Log entry: minimum direct gap, ionisation energy and electron affinity of films that contain silicon

Calculated values, AM05 in SIESTA: minimum direct gap, ionisation energy and electron affinity for 12 films that contain silicon, one row per crystal. Before these runs, the structures were relaxed with PBEsol.

```
crystal	crystal structure	film	minimum direct gap (eV)	ionisation energy (eV)	electron affinity (eV)
Si2Sn(101)	I4_1/amd	8.0 Å, H-capped	0.9	4.299	3.5
SiSn(010)	Cm	8.4 Å, H-capped	1.0	4.411	3.4
SiGe(100)	C2/c	9.6 Å, H-capped	1.1	4.504	3.4
TiPdSi2(010)	Pmc2_1	4.8 Å	0.2	4.553	4.4
MgSiN2(100)	Pna2_1	5.3 Å	2.6	4.660	2.1
Si3Ge2(001)	C2/m	10.6 Å, H-capped	1.3	4.730	3.5
Si3Ge2C(11-20)	P3m1	3.6 Å	0.7	4.779	4.2
SiGeSn2(11-20)	R3m	4.2 Å, H-capped	2.0	4.839	3.0
SiC(110)	zinc blende	15.4 Å, H-capped	1.6	4.951	3.4
ZnSiN2(100)	Pna2_1	5.2 Å	2.7	5.522	3.1
Si3N4(0001)	P6_3/m	5.8 Å	2.3	6.045	3.8
SiO2(100)	rutile	6.3 Å	4.5	8.665	4.2
```

Of all rows, SiO2(100) shows the largest minimum direct gap, at 4.5 eV. The smallest minimum direct gap belongs to TiPdSi2(010), at 0.2 eV. As a rough rule, a higher ionisation energy comes with a larger minimum direct gap in these crystals. Si3Ge2C(11-20) and SiGe(100) do not fit the trend: ionisation energy 4.779 eV against 4.504 eV, yet minimum direct gap 0.7 eV against 1.1 eV, so the minimum direct gap of Si3Ge2C(11-20) is smaller. SiC(110) and MgSiN2(100) likewise do not fit. I get a higher ionisation energy for SiC(110) (4.951 eV) than for MgSiN2(100) (4.660 eV), and still the minimum direct gap of SiC(110) (1.6 eV) is smaller than that of MgSiN2(100) (2.6 eV). I split the table: the 3 crystals that contain nitrogen average 2.5 eV in minimum direct gap, the remaining ones 1.5 eV.